# Calculated bulk modulus, elastic constant C13 and elastic constant C11 of crystals of space group I4/mmm

Below are the bulk modulus, elastic constant C13 and elastic constant C11 of 8 crystals of space group I4/mmm. All values come from calculations with SevenNet-l3i5+D3(BJ) in SevenNet.

```
crystal       bulk modulus (GPa)  C13 (GPa)  C11 (GPa)
HgBr                        19.7       10.8      20.44
HgCl                        18.1       10.4      20.94
HgF                         40.9       44.8      32.09
Cd3Br4F2                    29.1       11.6      43.10
Sr4Sb2O                     42.9       25.5      76.32
Na2La2Si3O10                90.1       33.7     164.04
Zr4HfO10                   240.3      134.3     357.33
Sc4AlN5                    219.7      121.1     421.17
```

The elastic constant C11 mostly follows the bulk modulus: crystals with a higher bulk modulus generally show a higher elastic constant C11. An exception can be seen in HgBr and HgCl. With a bulk modulus of 19.7 GPa against 18.1 GPa, HgBr has the higher bulk modulus, and still its elastic constant C11 is lower: 20.44 GPa against 20.94 GPa for HgCl. Along the series HgF 40.9 GPa, HgCl 18.1 GPa, HgBr 19.7 GPa, where one element moves down its group, the bulk modulus does not change in one direction throughout. Among the crystals, 3 contain mercury. Their mean bulk modulus is 26.2 GPa, while the other crystals have a mean of 124.4 GPa.